The table lists the minimum optical phonon frequency, density of states near the Fermi level and maximum zone-centre phonon frequency without LO shift of 14 crystals that contain lead, as calculated with PBEsol in VASP.

```json
[
  {"crystal": "HgPbTe2", "structure": "P4/mmm", "min. optical phonon at Γ (cm⁻¹)": 15, "DOS within 0.2 eV of the Fermi level (states/eV per atom)": 0.378, "max. phonon at Γ, no LO shift (cm⁻¹)": 102.9},
  {"crystal": "PbSe2", "structure": "rutile", "min. optical phonon at Γ (cm⁻¹)": -73, "DOS within 0.2 eV of the Fermi level (states/eV per atom)": 0.693, "max. phonon at Γ, no LO shift (cm⁻¹)": 164.1},
  {"crystal": "YCu2Pb", "structure": "Heusler", "min. optical phonon at Γ (cm⁻¹)": 106, "DOS within 0.2 eV of the Fermi level (states/eV per atom)": 0.325, "max. phonon at Γ, no LO shift (cm⁻¹)": 168.4},
  {"crystal": "SiPb2", "structure": "fluorite", "min. optical phonon at Γ (cm⁻¹)": 76, "DOS within 0.2 eV of the Fermi level (states/eV per atom)": 0.419, "max. phonon at Γ, no LO shift (cm⁻¹)": 172.6},
  {"crystal": "Fe2PtPb", "structure": "F-43m", "min. optical phonon at Γ (cm⁻¹)": 129, "DOS within 0.2 eV of the Fermi level (states/eV per atom)": 0.598, "max. phonon at Γ, no LO shift (cm⁻¹)": 173.7},
  {"crystal": "Ni2RuPb", "structure": "Heusler", "min. optical phonon at Γ (cm⁻¹)": 130, "DOS within 0.2 eV of the Fermi level (states/eV per atom)": 1.382, "max. phonon at Γ, no LO shift (cm⁻¹)": 177.9},
  {"crystal": "ZnPbSeS", "structure": "P4/mmm", "min. optical phonon at Γ (cm⁻¹)": -135, "DOS within 0.2 eV of the Fermi level (states/eV per atom)": 0.216, "max. phonon at Γ, no LO shift (cm⁻¹)": 184.7},
  {"crystal": "Pd3Pb", "structure": "Cu3Au type", "min. optical phonon at Γ (cm⁻¹)": 96, "DOS within 0.2 eV of the Fermi level (states/eV per atom)": 0.326, "max. phonon at Γ, no LO shift (cm⁻¹)": 185.3},
  {"crystal": "ZnPbTeSe", "structure": "R3m", "min. optical phonon at Γ (cm⁻¹)": 23, "DOS within 0.2 eV of the Fermi level (states/eV per atom)": 0.106, "max. phonon at Γ, no LO shift (cm⁻¹)": 191.8},
  {"crystal": "Re2Pb", "structure": "I4/mmm", "min. optical phonon at Γ (cm⁻¹)": 25, "DOS within 0.2 eV of the Fermi level (states/eV per atom)": 0.692, "max. phonon at Γ, no LO shift (cm⁻¹)": 200.7},
  {"crystal": "Li2CdPb", "structure": "Heusler", "min. optical phonon at Γ (cm⁻¹)": 74, "DOS within 0.2 eV of the Fermi level (states/eV per atom)": 0.322, "max. phonon at Γ, no LO shift (cm⁻¹)": 290.4},
  {"crystal": "Si3Pb", "structure": "P-4m2", "min. optical phonon at Γ (cm⁻¹)": 72, "DOS within 0.2 eV of the Fermi level (states/eV per atom)": 0.067, "max. phonon at Γ, no LO shift (cm⁻¹)": 441.1},
  {"crystal": "NbPb2O4", "structure": "I4/mmm", "min. optical phonon at Γ (cm⁻¹)": -32, "DOS within 0.2 eV of the Fermi level (states/eV per atom)": 0.375, "max. phonon at Γ, no LO shift (cm⁻¹)": 544.9},
  {"crystal": "SiGePbC", "structure": "P3m1", "min. optical phonon at Γ (cm⁻¹)": 62, "DOS within 0.2 eV of the Fermi level (states/eV per atom)": 0.133, "max. phonon at Γ, no LO shift (cm⁻¹)": 689.8}
]
```

In these data, the density of states near the Fermi level gives no clear indication of the minimum optical phonon frequency. Among the listed crystals, 3 contain selenium. Their mean minimum optical phonon frequency is -62 cm⁻¹, compared with 68 cm⁻¹ for the rest. The highest minimum optical phonon frequency in the table is found for Ni2RuPb (130 cm⁻¹), the lowest for ZnPbSeS (-135 cm⁻¹).

A negative value in the table below is to be read as an imaginary phonon frequency. Any such value shows that the structure, as given, is not stable.